**Calculated elastic constant C12, elastic constant C13 and minimum optical phonon frequency of crystals that contain scandium**

For 13 crystals that contain scandium, the elastic constant C12, elastic constant C13 and minimum optical phonon frequency below were computed with MACE-MPA-0 using MACE 0.3.16.

| crystal | structure | C12 (GPa) | C13 (GPa) | min. optical phonon at Γ (cm⁻¹) |
|---|---|---|---|---|
| Sc2AlGa2N5 | R-3m | 141 | 93.0 | 76.02 |
| ScGa3B4O12 | R32 | 180 | 82.7 | 53.99 |
| ScTaGeO | P-6m2 | 104 | 123.1 | 41.67 |
| ScBi3O6 | P-3m1 | 104 | 59.6 | -133.16 |
| Y2ScAlO6 | R-3 | 132 | 49.5 | 114.71 |
| Sc2AsO | R-3m | 89 | 79.1 | 93.96 |
| ScBiSO2 | I4mm | 59 | 32.2 | 33.61 |
| Sc2TiAlO6 | R32 | 180 | 89.9 | -212.88 |
| ScTiO3 | R3c | 148 | 146.0 | 187.44 |
| Sc5NiSb3 | P6_3/mcm | 60 | 33.8 | -38.38 |
| YScO3 | R-3 | 129 | 90.9 | 116.20 |
| ScGaInSb3 | I4mm | 44 | 20.4 | 29.20 |
| Sc2CoSnO6 | P-6m2 | 168 | 117.6 | 75.16 |

The elastic constant C12 mostly rises with the elastic constant C13: a higher elastic constant C13 tends to come with a higher elastic constant C12. The trend fails for ScTaGeO against ScGa3B4O12. With the higher elastic constant C13 (123.1 GPa against 82.7 GPa), ScTaGeO has the lower elastic constant C12 (104 GPa against 180 GPa). Any negative phonon frequency in the table is an imaginary one, and its presence means that this form of the structure is not stable. Such calculations cannot tell whether each of these crystals can be made. Some exist only on paper.